### Computed band gap and lattice parameter a of crystals with the rutile structure

The table lists the band gap and lattice parameter a of 7 crystals with the rutile structure, which we calculate with PBE+D3(BJ) in GPAW 26.7.0.

```json
[
  {"crystal": "GeO2", "band gap (eV)": 1.31, "a (Å)": 4.46},
  {"crystal": "MgF2", "band gap (eV)": 7.03, "a (Å)": 4.64},
  {"crystal": "SnO2", "band gap (eV)": 0.94, "a (Å)": 4.78},
  {"crystal": "WO2", "band gap (eV)": 0.00, "a (Å)": 4.98},
  {"crystal": "AgF2", "band gap (eV)": 0.00, "a (Å)": 5.02},
  {"crystal": "CrBr2", "band gap (eV)": 0.00, "a (Å)": 6.32},
  {"crystal": "TeI2", "band gap (eV)": 0.54, "a (Å)": 8.26}
]
```

The table shows a tendency for the band gap to decrease as the lattice parameter a increases. TeI2 departs from this tendency. Its lattice parameter a is larger than that of WO2 (8.26 Å against 4.98 Å), but its band gap is larger (0.54 eV against 0.00 eV). TeI2 gives the largest lattice parameter a, 8.26 Å. At the other end, GeO2 gives 4.46 Å. Averaging over the 3 crystals that contain oxygen, we obtain a lattice parameter a of 4.74 Å. The remaining crystals average 6.06 Å.